The table covers 11 crystals that contain hafnium. For each one it lists the formation energy, volume per atom and density of states near the Fermi level, as calculated in Quantum ESPRESSO with PBE.

```
crystal       structure  formation energy (eV/atom)  volume per atom (Å³)  DOS within 0.2 eV of the Fermi level (states/eV per atom)
Hf2NiRu          P4/mmm                     -0.5784                16.630                                                        0.7
HfTa2V2C5          Imm2                     -0.6003                10.692                                                        0.4
Hf2Ti2C3N           R3m                     -1.1378                11.261                                                        0.2
HfNb2CN2           I4mm                     -1.1314                11.377                                                        0.3
HfNi2       cubic Laves                     -0.4762                13.851                                                        0.6
Hf2NbMoSi4         Pmmm                     -0.2769                16.400                                                        0.6
ZrHfNbN3           Imm2                     -1.5059                11.572                                                        0.3
Hf2Pd            I4/mmm                     -0.5180                19.613                                                        0.7
HfNbSiC             R3m                     -0.5718                14.931                                                        0.7
Hf2TiN3            Immm                     -1.7171                11.115                                                        0.4
Hf2VMoSi4          Pmmm                     -0.2471                15.629                                                        0.8
```

The volume per atom runs from 10.692 Å³ for HfTa2V2C5 up to 19.613 Å³ for Hf2Pd. On the whole, density of states near the Fermi level and volume per atom move in the same direction here. Crystals with a higher density of states near the Fermi level mostly show a larger volume per atom. HfTa2V2C5 and Hf2Ti2C3N run against this: HfTa2V2C5 has the higher density of states near the Fermi level (0.4 states/eV per atom against 0.2 states/eV per atom), yet its volume per atom is smaller (10.692 Å³ against 11.261 Å³). The 4 crystals that contain nitrogen have a mean volume per atom of 11.331 Å³. For the others the mean is 15.392 Å³.